### Calculated maximum shift of a host atom and gap between filled and empty levels of point defects in crystals that contain selenium

I calculated maximum shift of a host atom and gap between filled and empty levels for 6 point defects in crystals that contain selenium with GFN1-xTB, using tblite 0.8.0. The results are collected in the table below.

| crystal | crystal structure | defect | max. shift of a host atom (Å) | gap between filled and empty levels (eV) |
|---|---|---|---|---|
| MoSe2 | P6_3/mmc | Mo interstitial, cell of 25 atoms | 1.4 | 0.0 |
| W4Se5S3 | Cm | S vacancy (site 3 of 3), cell of 23 atoms | 0.1 | 0.2 |
| ZrSe2 | CdI2 type | F interstitial, +0.75% biaxial strain in the (0001) plane, cell of 28 atoms | 0.8 | 0.0 |
| Pt4SeS7 | – | Se-on-S antisite (site 3 of 3), sheet, cell of 36 atoms | 0.0 | 1.4 |
| WSe2 | – | Se vacancy, sheet, cell of 35 atoms | 0.2 | 1.3 |
| WMoSe4 | P-6m2 | O interstitial, cell of 25 atoms | 0.5 | 0.7 |

I find the largest maximum shift of a host atom for the Mo interstitial in MoSe2 (1.4 Å) and the smallest for the Se-on-S antisite in Pt4SeS7 (0.0 Å). The maximum shift of a host atom and the gap between filled and empty levels tend to move in opposite directions: a larger maximum shift of a host atom usually comes with a smaller gap between filled and empty levels.

The Se vacancy in WSe2 and the S vacancy in W4Se5S3 are an exception. The Se vacancy in WSe2 has the larger maximum shift of a host atom (0.2 Å against 0.1 Å). Yet its gap between filled and empty levels is larger, at 1.3 eV against 0.2 eV. Averaged over the 3 crystals that contain tungsten, the maximum shift of a host atom is 0.3 Å, against 0.7 Å for the remaining ones.